### Crystals that contain silicon: calculated transverse speed of sound, formation energy and bulk modulus

Here we compare 9 crystals that contain silicon in terms of their transverse speed of sound, formation energy and bulk modulus. The values were computed with MACE-MPA-0, using MACE.

```
crystal     structure  transverse speed of sound (km/s)  formation energy (eV/atom)  bulk modulus (GPa)
Y2Si3O9      P6_3/mcm                               3.4                      -3.258              123.28
Y2SiSnO7           Cm                               2.9                      -2.968               97.93
Hf2SiSnO8         P-1                               3.3                      -2.837              230.22
Si2AsP3O14         P1                               5.1                      -2.198              147.50
ZrPt7Si8           Pm                               2.1                      -0.642              171.95
Ni3PtSi3Ge         Pm                               2.9                      -0.492              158.00
Ni2SiGe        P2_1/c                               3.0                      -0.410              147.75
W5Si7Ge3         Fmm2                               4.0                      -0.220              259.66
Si5Ge            C2/m                               4.1                       0.005               83.37
```

No clear connection between the formation energy and the transverse speed of sound emerges from these data. Averaged over the 4 crystals that contain oxygen, the formation energy is -2.815 eV/atom, compared with -0.352 eV/atom for the remaining ones.